## Calculated effective electron mass and density of crystals that contain selenium

We calculated the effective electron mass and density of 10 crystals that contain selenium. The method was OFR2. The calculations ran in VASP 6.6.1. These calculations do not settle whether each crystal can be made. Several may exist only on paper.

```
crystal        structure  electron mass (mₑ)  density (g/cm³)
Sr2CaSe3           P-3m1                0.39            4.422
Mg2Zn2CdSe5        I-4m2                0.15            4.599
Cd6SeS5             P3m1                0.12            4.965
Cd4TeSeS2             Cm                0.10            5.357
CdSe            wurtzite                0.08            5.623
CdSe         zinc blende                0.07            5.635
InCd2AgSe4         I-42m                0.05            5.692
MgCd2HgSe4         I-42m                0.09            5.722
MgPb2SeS2          P-3m1                0.27            6.779
HgPb2SeS2          P-3m1                0.21            8.451
```

Sort the crystals by density. The effective electron mass then follows no clear trend. No crystal in the table has an effective electron mass above that of Sr2CaSe3, which is 0.39 mₑ. No crystal has one below that of InCd2AgSe4, which is 0.05 mₑ.